# Crystals that contain silver: calculated effective electron mass and band gap

For 9 crystals that contain silver, the effective electron mass and band gap were calculated with r2SCAN+rVV10 using VASP and are given below. Structural relaxation was done separately, with r2SCAN, before these calculations. The mean atomic mass is not a calculated result but follows directly from the formula.

| crystal | structure | electron mass (mₑ) | mean atomic mass (u) | band gap (eV) |
|---|---|---|---|---|
| InAgS2 | I-42d | 0.12 | 71.7 | 0.768 |
| BaAg2S2 | I4/mmm | 0.22 | 83.4 | 1.331 |
| AgSbO3 | R-3 | 0.24 | 55.5 | 0.519 |
| K2AgSbS4 | Fddd | 0.39 | 54.5 | 1.920 |
| ScAl2Ag3O6 | C2/m | 0.52 | 43.2 | 1.963 |
| Sc2AlAg3O6 | C2/m | 0.56 | 44.7 | 2.252 |
| Rb2NaTi2AgO6 | C2 | 1.02 | 41.1 | 2.781 |
| VAg3O4 | C2/c | 1.42 | 54.8 | 1.114 |
| K2VAgS4 | Fddd | 4.64 | 45.7 | 1.538 |

K2VAgS4 shows the largest effective electron mass in the table, 4.64 mₑ, while InAgS2 shows the smallest, 0.12 mₑ. As a tendency, the mean atomic mass is lower for the crystals with a larger effective electron mass. VAg3O4 and ScAl2Ag3O6 run against this tendency. The effective electron mass is 1.42 mₑ for VAg3O4 and 0.52 mₑ for ScAl2Ag3O6, but the mean atomic mass of VAg3O4, 54.8 u, is higher than that of ScAl2Ag3O6, 43.2 u.